## A comparison of net spin moment per atom, density of states near the Fermi level and degree of spin polarisation near the Fermi level among crystals of two elements

Here we give the net spin moment per atom, density of states near the Fermi level and degree of spin polarisation near the Fermi level for 9 crystals of two elements. These are calculated values, obtained with optB88-vdW in VASP 6.6.1. Before these calculations, all structures were relaxed with a different method, PBEsol. The mean atomic mass column needs no calculation, since it is fixed by the formula of each crystal.

```
crystal,net moment per atom (μB),DOS within 0.2 eV of the Fermi level (states/eV per atom),mean atomic mass (u),degree of spin polarisation (%)
TiAg3 (P6_3/mmc),0.27,1.03,93,26
Fe2Si (P6_3/mmc),1.03,1.02,47,41
CoPt (WC type),1.07,1.01,127,64
CoAg (WC type),0.83,1.05,83,72
CrAu7 (Fm-3m),0.55,0.31,179,24
FeIr7 (Fm-3m),0.40,1.12,175,23
Fe2N (P-31m),0.89,1.09,42,51
MnSi (P6_3/mmc),0.95,0.98,42,7
CoCu3 (P-6m2),0.36,0.61,62,46
```

Set against the density of states near the Fermi level, the degree of spin polarisation near the Fermi level of these crystals shows no evident trend.